The following table gives density of states at the Fermi level, density and formation energy for 7 crystals that contain tellurium. Each value is a calculated one. The method is LDA, and the program is the unnamed code.

| crystal | DOS at the Fermi level (states/eV per atom) | density (g/cm³) | formation energy (eV/atom) |
|---|---|---|---|
| ZnFeTe2 (R3m) | 1.4 | 6.157 | 0.07 |
| Ta2Te3Se (P3m1) | 0.8 | 9.611 | -0.45 |
| CoSb6Te2 (P-62m) | 0.6 | 7.658 | 0.14 |
| ScGaTeSe2 (R3m) | 0.4 | 5.806 | -0.87 |
| GaInTeSe2 (R3m) | 0.3 | 6.535 | -0.34 |
| GaBiTeSe2 (R3m) | 0.1 | 7.480 | -0.29 |
| GaAsTeSe2 (R3m) | 0.1 | 6.338 | -0.25 |

Among these crystals, 4 contain gallium. Their mean density of states at the Fermi level is 0.2 states/eV per atom. For the rest it is 0.9 states/eV per atom. The density of states at the Fermi level and the formation energy show no clear relation in this table.